Below are 9 crystals that contain lithium with their band gap and effective electron mass. The values come from PBEsol calculations run in Quantum ESPRESSO 7.5. The structures were relaxed with a different method, PBE, before these calculations.

```
crystal,structure,band gap (eV),electron mass (mₑ)
Li2TaPO6,R3,3.316,1.18
Li2SnF6,P-31m,4.909,0.79
NaLi2F3,I4/mmm,7.163,0.71
Li3LaSeC,P3m1,1.613,0.70
LiCNO,R3m,4.665,0.70
NaLi2C3N3O3,Cm,4.559,0.68
Li2PtH4,I4/mmm,1.800,0.36
LiInTe2,I4/mcm,0.396,0.21
LiBiTe2,R-3m,1.020,0.15
```

The band gap mostly follows the effective electron mass. A larger effective electron mass usually comes with a larger band gap. Not every crystal fits. Li2TaPO6 has the larger effective electron mass (1.18 mₑ, against 0.71 mₑ for NaLi2F3) but the smaller band gap (3.316 eV, against 7.163 eV). With 0.71 mₑ and 0.70 mₑ, NaLi2F3 and Li3LaSeC have almost equal effective electron masses. Their band gaps, 7.163 eV and 1.613 eV, are clearly apart.